**Table of maximum zone-centre phonon frequency without LO shift, formation energy and bulk modulus for crystals of space group R-3m**

The table below lists the maximum zone-centre phonon frequency without LO shift, formation energy and bulk modulus of 11 crystals of space group R-3m. I calculated all values with PBEsol in the unnamed code.

```
crystal	max. phonon at Γ, no LO shift (cm⁻¹)	formation energy (eV/atom)	bulk modulus (GPa)
ScTaC2	715	-0.7670	247.58
Sc4AlN5	691	-1.8850	219.94
VSiO2	649	-1.8090	201.37
Sc4InN5	639	-1.6011	206.87
YHfC2	596	-0.5111	182.58
YHfN2	561	-1.9282	225.33
Ta2Al3Co	552	-0.4028	184.32
PtSnO2	490	-0.6679	128.37
CdCoO2	417	-0.7274	173.78
Zn2InN	335	0.1731	84.19
Al4CuPt	299	-0.5280	118.53
```

I find the highest formation energy for Zn2InN, 0.1731 eV/atom, and the lowest for YHfN2, -1.9282 eV/atom. Crystals with a higher formation energy mostly have a lower bulk modulus. Compare Ta2Al3Co with PtSnO2. Although Ta2Al3Co has the higher formation energy, -0.4028 eV/atom against -0.6679 eV/atom, its bulk modulus of 184.32 GPa is higher than that of PtSnO2, 128.37 GPa. The mean formation energy is -1.4177 eV/atom for the 3 crystals that contain scandium and -0.8002 eV/atom for all other crystals here.